Collected below are the density of states near the Fermi level and work function of 8 films that contain titanium, obtained from PBEsol calculations carried out with GPAW.

```
crystal             crystal structure                     film  DOS within 0.2 eV of the Fermi level (states/eV per atom)  work function (eV)
Ti2VC3(001)                      Immm                    9.0 Å                                                      0.448               3.606
TiC(10-10)                   P6_3/mmc                    6.2 Å                                                      0.162               3.732
TiNi2Si3(001)                       –   8 Å, Ti at the surface                                                      0.777               3.827
Ti5Al12Co5Ge8(010)                  –  10 Å, Ge at the surface                                                      0.598               4.398
TiSe(100)                           –  10 Å, Se at the surface                                                      0.803               4.725
TiRu2WGe2(001)                      –   12 Å, W at the surface                                                      0.816               4.254
TiW(010)                         Cmmm                   11.3 Å                                                      1.378               4.731
Ti5Al12Co5Pt8(010)                  –  10 Å, Pt at the surface                                                      0.735               4.657
```

At the upper end of the work function values stands TiW(010) with 4.731 eV. The lower end is held by Ti2VC3(001), with 3.606 eV. Where the work function is larger, the density of states near the Fermi level is usually higher too.

The tendency is not without exceptions. Thus Ti5Al12Co5Ge8(010) has a larger work function than TiNi2Si3(001) (4.398 eV against 3.827 eV), yet its density of states near the Fermi level is lower: 0.598 states/eV per atom compared with 0.777 states/eV per atom. A further exception is provided by Ti5Al12Co5Pt8(010) and TiRu2WGe2(001). Although Ti5Al12Co5Pt8(010) has the larger work function (4.657 eV against 4.254 eV), its density of states near the Fermi level is lower than that of TiRu2WGe2(001) (0.735 states/eV per atom against 0.816 states/eV per atom). Despite an almost equal work function, 4.725 eV for TiSe(100) and 4.731 eV for TiW(010), the two crystals show a distinctly different density of states near the Fermi level: 0.803 states/eV per atom and 1.378 states/eV per atom, respectively.